**Films with (0001) faces: minimum direct gap, ionisation energy and mean nearest-neighbour distance**

The table below lists the minimum direct gap, ionisation energy and mean nearest-neighbour distance of 7 films with (0001) faces, all calculated with LDA in SIESTA.

\begin{tabular}{lrrrrr}
\hline
crystal & crystal structure & film & minimum direct gap (eV) & ionisation energy (eV) & mean nearest-neighbour distance (Å) \\
\hline
Na3Bi(0001) & P6\_3/mmc & 9.6 Å & 0.229 & 2.638 & 3.079 \\
Sb(0001) & R-3m & 3.7 Å & 0.886 & 5.159 & 2.933 \\
Na3P(0001) & P6\_3/mmc & 13.2 Å & 0.637 & 2.435 & 2.830 \\
Mg3Zn2O5(0001) & – & 11 Å, Zn at the surface & 2.361 & 6.207 & 2.034 \\
MgO(0001) & – & 11 Å, Mg at the surface & 3.513 & 5.690 & 2.034 \\
In2O3(0001) & R-3c & 4.8 Å & 1.318 & 6.034 & 2.029 \\
GeO2(0001) & P3\_121 & 11.2 Å & 2.795 & 8.383 & 1.755 \\
\hline
\end{tabular}

Of the crystals in the table, Na3Bi(0001) has the largest mean nearest-neighbour distance (3.079 Å) and GeO2(0001) has the smallest mean nearest-neighbour distance (1.755 Å). On the whole, crystals with a larger mean nearest-neighbour distance have a lower ionisation energy, although the pattern is not perfect. Na3Bi(0001) goes against this. Its mean nearest-neighbour distance is larger than that of Na3P(0001) (3.079 Å against 2.830 Å), yet its ionisation energy is higher (2.638 eV against 2.435 eV).